Crystals that contain strontium: elastic constant C44, minimum optical phonon frequency, shear modulus and density

The table below lists the elastic constant C44, minimum optical phonon frequency, shear modulus and density of 9 crystals that contain strontium, all calculated with MACE-MPA-0+D3(BJ) in MACE.

```
crystal     structure  C44 (GPa)  min. optical phonon at Γ (cm⁻¹)  shear modulus (GPa)  density (g/cm³)
BaSrHf2O6       Fm-3m       89.9                          -126.57               102.24             7.87
BaSr2Hf3O9      P-3m1      110.5                          -122.17                99.68             7.74
Sr2HfSnO6        P4/m       90.0                            59.87                92.89             6.96
Sr2ZrHfO6        P4/m       91.0                            36.74                95.34             6.44
Sr2LuFeO6       Fm-3m       62.2                          -123.05                67.80             6.42
Sr3HfGeO7        I4mm       74.1                            68.41                83.94             6.36
BaSrTeO        P4/mmm       18.1                          -146.32                27.60             4.95
NaSrIn3P4       P-43m        9.5                            49.54                10.67             3.90
SrMgFeH6        F-43m       18.2                           161.62                28.13             3.60
```

In this set, BaSr2Hf3O9 has the highest elastic constant C44, 110.5 GPa, and NaSrIn3P4 the lowest, 9.5 GPa. Looking down the columns, crystals with a higher shear modulus usually also show a higher elastic constant C44. Compare BaSrHf2O6 with Sr2ZrHfO6. Although BaSrHf2O6 has the higher shear modulus, 102.24 GPa against 95.34 GPa, its elastic constant C44 of 89.9 GPa is lower than that of Sr2ZrHfO6, 91.0 GPa.

The phonon frequencies are listed below. Where a value is negative, it stands for an imaginary frequency, which tells us that the structure is not stable in the form given here.